## Computed minimum direct gaps of crystals of space group C2

Here we have 15 crystals of space group C2. Their minimum direct gaps were computed with LDA, using CP2K. Before these calculations, the crystal structures were relaxed with a different method, PBEsol. The mean atomic mass column is not a result of the calculations but follows from the formula. These calculations say nothing about whether every crystal here can actually be made. Some are known only on paper.

| crystal | mean atomic mass (u) | minimum direct gap (eV) |
|---|---|---|
| Ti3SiO8 | 25 | 3.35 |
| Sc2Al2GaInN6 | 34 | 1.99 |
| TiGe2O6 | 32 | 3.97 |
| Na8Ti3SnO12 | 27 | 2.89 |
| YSc2B3N6 | 25 | 2.20 |
| YSc2In3N6 | 51 | 1.65 |
| YSc2AlN4 | 33 | 0.23 |
| Ga3In2N5 | 51 | 0.68 |
| ZrSi2Ge3N8 | 34 | 1.74 |
| SiGe3O8 | 31 | 3.66 |
| Zn5Se2S3 | 58 | 1.57 |
| Y2Sc2GaInN6 | 45 | 1.40 |
| SiC3O8 | 16 | 6.54 |
| SiSn3O8 | 43 | 1.81 |
| Cd2Si2Sb3P | 85 | 0.41 |

Looking at the minimum direct gap, SiC3O8 sits at the top with 6.54 eV, while YSc2AlN4 is at the bottom with 0.23 eV. On the whole, a crystal with a larger minimum direct gap usually has a lower mean atomic mass. Look at YSc2In3N6 and YSc2AlN4 to see that the rule is not strict: YSc2In3N6 has a larger minimum direct gap (1.65 eV against 0.23 eV), but a higher mean atomic mass (51 u against 33 u). Among the crystals that contain oxygen, 6 in number, the mean minimum direct gap is 3.70 eV. For the other crystals it is 1.32 eV.